### Computed ionisation energy, band gap and electron affinity for films with (110) faces

All values below are calculated results, not measurements: ionisation energy, band gap and electron affinity of 9 films with (110) faces, obtained with PBE0@PBE using GPAW. The structures had been relaxed with PBE beforehand.

| crystal | crystal structure | film | ionisation energy (eV) | band gap (eV) | electron affinity (eV) |
|---|---|---|---|---|---|
| AlAs(110) | zinc blende | 6.1 Å | 6.13 | 1.58 | 4.6 |
| SnS2(110) | I-42d | 10.8 Å | 7.74 | 3.28 | 4.5 |
| SiO2(110) | I-4 | 18.8 Å | 9.91 | 6.43 | 3.5 |
| BN(110) | zinc blende | 5.1 Å | 7.80 | 4.78 | 3.0 |
| HfSiO4(110) | I4_1/amd | 9.4 Å | 9.55 | 6.94 | 2.6 |
| AlN(110) | zinc blende | 12.4 Å | 7.01 | 4.66 | 2.3 |
| TaAlO4(110) | C2/m | 10.9 Å | 8.63 | 6.39 | 2.2 |
| LaNO4(110) | I4_1/amd | 5.0 Å | 7.86 | 5.65 | 2.2 |
| C(110) | diamond | 5.1 Å, H-capped | 4.46 | 3.87 | 0.6 |

Crystals with a higher ionisation energy tend to have a larger band gap as well, though not without exceptions. AlAs(110) goes against this: its ionisation energy is higher than that of C(110) (6.13 eV against 4.46 eV), yet its band gap is smaller (1.58 eV against 3.87 eV). With ionisation energy at 7.74 eV and 7.86 eV, SnS2(110) and LaNO4(110) are almost equal there, yet their band gap differs: 3.28 eV against 5.65 eV. The highest ionisation energy in the table belongs to SiO2(110) (9.91 eV), the lowest to C(110) (4.46 eV). For the 4 entries that contain oxygen, the average ionisation energy comes to 8.99 eV, and for the remainder to 6.63 eV.